Electron affinity and band gap of films that contain tin: calculated values

Using Quantum ESPRESSO 7.5 and PBEsol, we determined the electron affinity and band gap of 9 films that contain tin. The table summarizes these results. The crystal structures had been relaxed with PBE before these calculations.

| crystal | crystal structure | film | electron affinity (eV) | band gap (eV) |
|---|---|---|---|---|
| SnO2(100) | rutile | 14.5 Å | 6.840 | 1.13 |
| SnSe(001) | rock salt | 6.0 Å | 3.564 | 0.68 |
| SnSiO4(100) | – | 9 Å, O at the surface | 5.601 | 1.82 |
| ZnSnO3(10-11) | R-3 | 8.8 Å | 5.702 | 1.18 |
| Zr2SnO6(010) | – | 8 Å, Sn at the surface | 4.236 | 1.66 |
| Ge3Sn(100) | Pmn2_1 | 8.4 Å, H-capped | 3.565 | 1.14 |
| SnPbTeSe(11-20) | R3m | 6.7 Å | 4.085 | 0.47 |
| Si3Sn(11-20) | P3m1 | 8.1 Å, H-capped | 3.315 | 1.45 |
| SiSnSeO3(100) | – | 9 Å, Se at the surface | 4.748 | 0.46 |

The largest band gap in the table was found for SnSiO4(100), at 1.82 eV, and the smallest for SiSnSeO3(100), at 0.46 eV. No clear relation between the electron affinity and the band gap was found in this table.

The 3 crystals that contain selenium had a mean band gap of 0.54 eV, compared with 1.40 eV for the others. A close match in electron affinity between SnSiO4(100) (5.601 eV) and ZnSnO3(10-11) (5.702 eV) was not reflected in the band gap, which was 1.82 eV and 1.18 eV, respectively.